## Computed maximum atomic spin moment, change in volume per atom and distance to the site's neighbours for point defects in crystals that contain yttrium

Calculated values of maximum atomic spin moment, change in volume per atom and distance to the site's neighbours for 9 point defects in crystals that contain yttrium are collected in the table. All calculations used r2SCAN and were run in VASP 6.6.1.

| crystal | crystal structure | defect | max. spin moment of an atom (μB) | change in volume (%) | mean distance to neighbours (Å) |
|---|---|---|---|---|---|
| YCuO2 | R-3m | Ti-doped, cell of 28 atoms | 0.85 | −3.404 | 2.1010 |
| YTaO4 | P2/c | 25% Hf | 0.61 | −3.060 | 2.2106 |
| Y2CoRu3 | R-3m | 25% Hf | 1.56 | −2.553 | 3.0714 |
| Na3CaYSe4 | P-43m | Ti-doped, cell of 36 atoms | 0.94 | −2.329 | 2.5521 |
| YAsO4 | I4_1/a | Hf-doped, cell of 24 atoms | 0.28 | −2.147 | 2.2290 |
| YSc2N3 | I4/mmm | C-doped, cell of 30 atoms | 0.31 | 0.775 | 2.3617 |
| KYS2 | R-3m | 7.14% As | 0.33 | 1.365 | 2.8803 |
| YAlO3 | R32 | Ge-doped, cell of 40 atoms | 0.33 | 1.627 | 2.1199 |
| YVO4 | I4_1/a | Hf-doped, cell of 24 atoms | 0.18 | 2.522 | 1.9608 |

Crystals with a larger maximum atomic spin moment tend to have a smaller change in volume per atom. Compared with Hf-doped YAsO4, Ge-doped YAlO3 has a larger maximum atomic spin moment (0.33 μB against 0.28 μB) but a larger change in volume per atom (1.627 % against −2.147 %), contrary to the trend. No crystal in the table exceeds Hf-doped YVO4 in change in volume per atom, at 2.522 %, and none falls below Ti-doped YCuO2, at −3.404 %.